**Computed minimum optical phonon frequency and maximum zone-centre phonon frequency without LO shift for crystals that contain germanium**

The table covers 17 crystals that contain germanium. Their minimum optical phonon frequency and maximum zone-centre phonon frequency without LO shift were obtained from calculations with SevenNet-l3i5 in SevenNet. Unlike the other columns, the mean atomic mass does not come from the calculations but from the formula.

| crystal | structure | min. optical phonon at Γ (cm⁻¹) | mean atomic mass (u) | max. phonon at Γ, no LO shift (cm⁻¹) |
|---|---|---|---|---|
| Pd6Si5Ge | P4mm | 30 | 71.0 | 364 |
| GeSnPb2 | P3m1 | 16 | 151.4 | 207 |
| Cr2GeO4 | spinel | 129 | 34.4 | 594 |
| SiGe | Pmma | 118 | 50.4 | 456 |
| TiTaGe2O6 | Fm-3m | -202 | 47.0 | 873 |
| Mg4Hf2SiGeN8 | P1 | 101 | 41.7 | 784 |
| Mo2GeSn | P3m1 | 107 | 95.8 | 264 |
| Zr3GeO8 | P4/mmm | -256 | 39.5 | 669 |
| Ni3PtGe4 | Pm | 79 | 82.7 | 256 |
| PtIr3SiGe3 | Pm | 60 | 127.2 | 344 |
| Si5Ge3Sn4 | Cm | 40 | 69.4 | 389 |
| ScTaSiGe | Pmc2_1 | 92 | 81.7 | 381 |
| Co6Si5Ge | Pmm2 | 67 | 47.2 | 401 |
| Sc2Ge2Te4S | Cm | -143 | 86.4 | 256 |
| CoNiGe4 | R-3m | 51 | 68.0 | 237 |
| Ag2PdGeO4 | I-4m2 | -315 | 57.3 | 611 |
| ZrHfGe2O8 | C222 | 76 | 45.2 | 826 |

Where the mean atomic mass is higher, the maximum zone-centre phonon frequency without LO shift is usually lower. TiTaGe2O6 has a higher mean atomic mass than Cr2GeO4, 47.0 u against 34.4 u, but a higher maximum zone-centre phonon frequency without LO shift, 873 cm⁻¹ against 594 cm⁻¹. This runs against the trend. In the phonon table, a negative frequency stands for an imaginary one, which means that the structure is not stable in this form. Some of the crystals exist only on paper. The calculations do not settle which can be made.